### Results for point defects in crystals that contain oxygen: maximum gap near the Fermi level and change in volume per atom

The table below lists the maximum gap near the Fermi level and change in volume per atom of 13 point defects in crystals that contain oxygen. All values were calculated with r2SCAN in the unnamed plane-wave code.

```
crystal,crystal structure,defect,max. gap near the Fermi level (eV),change in volume (%)
MgZnO2,P4/mmm,"La-doped, cell of 32 atoms",1.957,8.281
WMoO6,P4cc,"F-doped, cell of 32 atoms",0.974,0.451
ZnO,rock salt,6.25% Y,1.496,4.839
Ta2O5,Pmmn,25% Y,2.194,3.996
GaCuW2O8,P2,12.5% N,1.022,1.944
Ba2ZrO4,I4/mmm,"Ta-doped, cell of 35 atoms",3.414,-0.875
MgO,rock salt,6.25% Nb,4.012,2.635
GaAgO2,R-3m,14.3% Hg,0.513,1.437
SrTiO3,I4/mcm,"Co-doped, cell of 40 atoms",1.098,-0.354
Ba2ZrHfO6,P4/mmm,4.17% F,3.932,0.466
Nb2O5,C2/c,8.33% V,2.576,-1.139
Al2O3,R-3c,16.7% Br,3.037,32.827
Bi2SeO2,I4/mmm,12.5% Te,0.606,1.235
```

In the maximum gap near the Fermi level column, the top value is found for MgO with 6.25% Nb and the bottom value for GaAgO2 with 14.3% Hg, 4.012 eV and 0.513 eV respectively. In these data the change in volume per atom does not follow the maximum gap near the Fermi level in any evident way.